Sheets that contain selenium: ionisation energy, electron affinity and band gap

The following 7 sheets that contain selenium were calculated with PBE+rVV10L in VASP, and the table reports their ionisation energy, electron affinity and band gap. All calculations start from structures relaxed with PBE+D3(BJ).

| crystal | form | ionisation energy (eV) | electron affinity (eV) | band gap (eV) |
|---|---|---|---|---|
| Ti2SeS3 | single layer | 6.256 | 5.87 | 0.383 |
| HfSeS | 4 layers | 5.697 | 5.13 | 0.565 |
| HfSe2 | single layer | 5.486 | 4.99 | 0.496 |
| Bi2TeSe2 | parallel, Se over Te | 5.524 | 4.83 | 0.697 |
| PtSeS | 2 layers | 5.157 | 4.69 | 0.463 |
| Sb2Se3 | 2 layers | 4.992 | 4.28 | 0.708 |
| GaSe | single layer | 5.872 | 3.86 | 2.007 |

In general, the band gap falls as the electron affinity rises, though not in every case. HfSeS and PtSeS run counter to this tendency. HfSeS has the larger electron affinity of the two, 5.13 eV against 4.69 eV, but a larger band gap, 0.565 eV against 0.463 eV. Of the crystals in the table, 3 contain sulfur. Their mean electron affinity is 5.23 eV, while that of the rest is 4.49 eV. Of all entries, Ti2SeS3 shows the largest electron affinity (5.87 eV). At the other end stands GaSe, with 3.86 eV.